Using GPAW with GLLB-SC, we calculated the band gap and effective hole mass of 16 crystals of two elements. The table summarizes the values. Structural relaxation was done in advance with r2SCAN, and these calculations start from the relaxed structures. The mean atomic mass column follows from the chemical formula and does not depend on the calculations.

<table>
<tr><th>crystal</th><th>structure</th><th>band gap (eV)</th><th>hole mass (mₑ)</th><th>mean atomic mass (u)</th></tr>
<tr><td>LiBr</td><td>rock salt</td><td>8.4</td><td>0.965</td><td>43.4</td></tr>
<tr><td>TaN</td><td>I4_1md</td><td>1.0</td><td>0.220</td><td>97.5</td></tr>
<tr><td>AgBr</td><td>Cmcm</td><td>1.0</td><td>0.794</td><td>93.9</td></tr>
<tr><td>InS</td><td>Pnnm</td><td>2.5</td><td>0.608</td><td>73.4</td></tr>
<tr><td>AuBr</td><td>I4_1/amd</td><td>3.4</td><td>0.650</td><td>138.4</td></tr>
<tr><td>MgO</td><td>rock salt</td><td>8.4</td><td>1.065</td><td>20.2</td></tr>
<tr><td>Cs2Te3</td><td>Cmc2_1</td><td>1.3</td><td>1.416</td><td>129.7</td></tr>
<tr><td>K3Bi</td><td>Fm-3m</td><td>1.9</td><td>0.583</td><td>81.6</td></tr>
<tr><td>CaTe2</td><td>Pa-3</td><td>3.1</td><td>1.337</td><td>98.4</td></tr>
<tr><td>CsI</td><td>CsCl type</td><td>7.0</td><td>1.126</td><td>129.9</td></tr>
<tr><td>Mg2Ge</td><td>antifluorite</td><td>0.5</td><td>0.209</td><td>40.4</td></tr>
<tr><td>CdO</td><td>P4_2/mnm</td><td>1.0</td><td>0.376</td><td>64.2</td></tr>
<tr><td>SiGe</td><td>wurtzite</td><td>0.8</td><td>0.190</td><td>50.4</td></tr>
<tr><td>InBr</td><td>Cmcm</td><td>1.9</td><td>0.354</td><td>97.4</td></tr>
<tr><td>TlBr</td><td>Cmcm</td><td>3.8</td><td>0.520</td><td>142.1</td></tr>
<tr><td>Li2O</td><td>antifluorite</td><td>9.2</td><td>2.425</td><td>10.0</td></tr>
</table>

The effective hole mass ranges from 0.190 mₑ for SiGe to 2.425 mₑ for Li2O. In most cases, a larger band gap goes together with a larger effective hole mass. One exception: TlBr has a larger band gap than Cs2Te3 (3.8 eV against 1.3 eV), while the effective hole mass of TlBr is smaller (0.520 mₑ against 1.416 mₑ). Splitting the table by whether the crystals contain oxygen gives 3 crystals with a mean effective hole mass of 1.289 mₑ, and a mean of 0.690 mₑ for the rest.